### Table of change in volume per atom, maximum gap near the Fermi level and substitution energy for silver-doped crystals

For each of 16 silver-doped crystals, the change in volume per atom, maximum gap near the Fermi level and substitution energy were calculated with PBE using the unnamed code and are given in the table below.

\begin{tabular}{lrrrrr}
\hline
crystal & crystal structure & defect & change in volume (\%) & max. gap near the Fermi level (eV) & substitution energy (eV) \\
\hline
Si2GeO6 & C2 & Ag-doped, cell of 36 atoms & 3.168 & 3.121 & 8.274 \\
Si3SnO8 & Immm & Ag-doped, cell of 48 atoms & 3.122 & 2.458 & 9.368 \\
KZnF3 & cubic perovskite & Ag-doped, cell of 40 atoms & 2.930 & 2.817 & 4.014 \\
Zn2SiSnO6 & R3 & Ag-doped, cell of 40 atoms & 2.655 & 1.305 & 3.574 \\
MgGeO3 & R-3 & Ag-doped, cell of 40 atoms & 2.200 & 2.083 & 6.700 \\
Mg3Zn5O8 & Cm & Ag-doped, cell of 32 atoms & 1.843 & 0.984 & 3.859 \\
MgZnO2 & P-4m2 & Ag-doped, cell of 32 atoms & 1.713 & 1.045 & 6.198 \\
MgZn5O6 & Cm & Ag-doped, cell of 36 atoms & 1.591 & 0.758 & 3.843 \\
GaCd2CuS4 & I-42m & Ag-doped, cell of 40 atoms & 1.416 & 0.519 & 0.139 \\
MgZnSe2 & R3m & Ag-doped, cell of 28 atoms & 1.039 & 1.423 & 1.991 \\
CdSO4 & Pmn2\_1 & Ag-doped, cell of 24 atoms & 0.304 & 2.479 & 2.959 \\
AlInHgSe2S2 & C2 & Ag-doped, cell of 35 atoms & -0.450 & 1.048 & 0.885 \\
CdS & wurtzite & Ag-doped, cell of 36 atoms & -0.510 & 0.974 & 2.079 \\
Pb6Te2SeS3 & P2/m & Ag-doped, cell of 24 atoms & -1.414 & 0.496 & 1.313 \\
CdSnPb4Te6 & P-3m1 & Ag-doped, cell of 36 atoms & -1.919 & 0.623 & 1.196 \\
ZnHg2Te3 & C2 & Ag-doped, cell of 24 atoms & -3.444 & 0.428 & 0.482 \\
\hline
\end{tabular}

The maximum gap near the Fermi level and the change in volume per atom tend to rise together. Where the maximum gap near the Fermi level is larger, the change in volume per atom is mostly larger. Compare Ag-doped CdSO4 and Ag-doped Mg3Zn5O8. The maximum gap near the Fermi level is 2.479 eV for Ag-doped CdSO4 and 0.984 eV for Ag-doped Mg3Zn5O8, and the change in volume per atom is 0.304 % for Ag-doped CdSO4 and 1.843 % for Ag-doped Mg3Zn5O8. The crystal with the larger maximum gap near the Fermi level thus has the smaller change in volume per atom, against the tendency. Of all entries, Ag-doped Si2GeO6 has the largest maximum gap near the Fermi level (3.121 eV). The smallest belongs to Ag-doped ZnHg2Te3 (0.428 eV).